Crystals that contain oxygen compared by minimum direct gaps

The table below lists the minimum direct gaps of 8 crystals that contain oxygen, calculated with PBEsol in Elk. The crystal structures used here had been relaxed beforehand with PBE. The mean atomic mass listed in the table follows from the formula of each crystal and does not depend on the calculations.

| crystal | minimum direct gap (eV) | mean atomic mass (u) |
|---|---|---|
| ZrHfTiO6 (P3m1) | 1.9 | 46 |
| LiBiO3 (R-3) | 1.3 | 53 |
| La2O3 (P-3m1) | 3.9 | 65 |
| NaBiO2 (R-3m) | 1.5 | 66 |
| KBiO2 (R-3m) | 1.6 | 70 |
| HfO2 (I4_1/amd) | 4.6 | 70 |
| HfO2 (fluorite) | 3.6 | 70 |
| Bi2SeO2 (I4/mmm) | 1.3 | 106 |

For these crystals, knowing the minimum direct gap tells us little about the mean atomic mass, since the two are not clearly related here. Among the crystals, 4 contain bismuth. Their minimum direct gap averages 1.4 eV, and that of the others averages 3.5 eV.